# Calculated minimum direct gap, ionisation energy and electron affinity for films that contain nitrogen

Below are the minimum direct gap, ionisation energy and electron affinity of 15 films that contain nitrogen. Each value comes from a PBEsol calculation carried out in Quantum ESPRESSO 7.5.

| crystal | crystal structure | film | minimum direct gap (eV) | ionisation energy (eV) | electron affinity (eV) |
|---|---|---|---|---|---|
| ZrNF(001) | P2_1/c | 5.3 Å | 1.418 | 3.0 | 1.54 |
| Sc2InN3(100) | C2/m | 14.4 Å | 0.290 | 4.1 | 3.84 |
| Al5AsP2N2(11-20) | R3m | 5.4 Å | 0.532 | 5.2 | 4.66 |
| KH2N(100) | P4_2/ncm | 9.9 Å | 2.057 | 3.7 | 1.63 |
| B3P2N(110) | – | 10 Å, N at the surface | 0.636 | 4.9 | 4.28 |
| Sc3Al2N5(100) | C2/m | 17.6 Å | 0.914 | 4.1 | 3.22 |
| Li4PC2N3(110) | Amm2 | 4.0 Å | 3.368 | 4.9 | 1.58 |
| Ca2BrN(11-20) | R-3m | 7.3 Å | 1.318 | 3.1 | 1.83 |
| HgSnN2(11-20) | R3m | 7.1 Å | 0.525 | 5.3 | 4.89 |
| ScGaN2(010) | Pmc2_1 | 5.9 Å | 1.722 | 3.8 | 2.22 |
| GaAlN2(110) | – | 10 Å, Al at the surface | 1.408 | 4.4 | 3.73 |
| AlGaInN3(100) | P2_1 | 4.9 Å | 0.821 | 5.1 | 4.32 |
| ZrSiN2F2(010) | Fdd2 | 7.4 Å | 2.718 | 6.0 | 3.24 |
| Y2Al3Ga5N10(11-20) | – | 8 Å, Y at the surface | 1.747 | 3.7 | 2.00 |
| Sc2Al3InN6(10-10) | P31m | 9.8 Å | 2.115 | 4.4 | 2.28 |

The minimum direct gap ranges from 0.290 eV for Sc2InN3(100) up to 3.368 eV for Li4PC2N3(110). On the whole, the minimum direct gap is smaller where the electron affinity is larger, although the rule is not strict. ZrSiN2F2(010) and ZrNF(001) provide a counterexample. The electron affinity of ZrSiN2F2(010) is larger (3.24 eV against 1.54 eV), but the minimum direct gap of ZrSiN2F2(010) is larger (2.718 eV against 1.418 eV).